### Crystals of space group R3m that contain arsenic: density and mean nearest-neighbour distance

The density and mean nearest-neighbour distance shown here for 11 crystals of space group R3m that contain arsenic are calculated values. VASP 6.6.1 was used, with PBEsol as the method. The mean atomic mass is derived from the formula of each crystal rather than calculated.

| crystal | density (g/cm³) | mean nearest-neighbour distance (Å) | mean atomic mass (u) |
|---|---|---|---|
| AuSbAsBr | 8.0 | 2.765 | 118 |
| Ga2BiAs | 6.5 | 2.529 | 106 |
| Al2Ga2In3As7 | 5.0 | 2.498 | 76 |
| AlGa4In3As8 | 5.2 | 2.485 | 78 |
| AlInAsP | 4.3 | 2.472 | 62 |
| AlTlAsP | 5.6 | 2.443 | 84 |
| Al4CdAs4S | 4.0 | 2.432 | 55 |
| AlGaAsP | 3.9 | 2.389 | 51 |
| Al7AsP6 | 2.6 | 2.373 | 32 |
| GaIn4As3N2 | 5.9 | 2.353 | 78 |
| KGeAsO | 2.6 | 2.100 | 51 |

Crystals with a higher density tend to have a higher mean atomic mass as well. GaIn4As3N2 and AlTlAsP go against this. Although the density of GaIn4As3N2 (5.9 g/cm³) is higher than that of AlTlAsP (5.6 g/cm³), a lower mean atomic mass is obtained for GaIn4As3N2: 78 u against 84 u. Although the atoms of AlTlAsP are heavier on average, AlTlAsP has the lower density. The explanation lies in the volume per atom, which is 24.874 Å³ for AlTlAsP and 21.828 Å³ for GaIn4As3N2. Density being mass per volume, the extra room more than makes up for the higher mass.